Table of band gaps, crystals of space group P2_1/m that contain oxygen

Calculated values of band gaps for 11 crystals of space group P2_1/m that contain oxygen follow. Method: LDA. Program: GPAW 26.7.0. Geometries come from an earlier relaxation with PBEsol. The mean atomic mass is not a calculated result. It follows from the formula.

```
crystal	mean atomic mass (u)	band gap (eV)
BaPbS2O6	50.46	3.4
KBrO3	33.40	4.2
KClO3	24.51	5.3
TaVO5	44.56	1.4
KIO3	42.80	2.9
BaTeO3	62.59	2.5
MgSnO2	43.75	1.7
CuBiO2	76.13	0.9
RbSO2F	33.70	4.0
K2BiPCO7	36.85	3.8
ZrHfO4	55.62	4.0
```

In most cases, the mean atomic mass is lower where the band gap is larger. ZrHfO4 runs against this: its band gap is larger than that of KIO3 (4.0 eV against 2.9 eV), yet its mean atomic mass is higher (55.62 u against 42.80 u). Down the group, in the series KClO3 5.3 eV, KBrO3 4.2 eV, KIO3 2.9 eV, the band gap decreases step by step.

Expect band gaps from LDA to be smaller than measured gaps as a rule.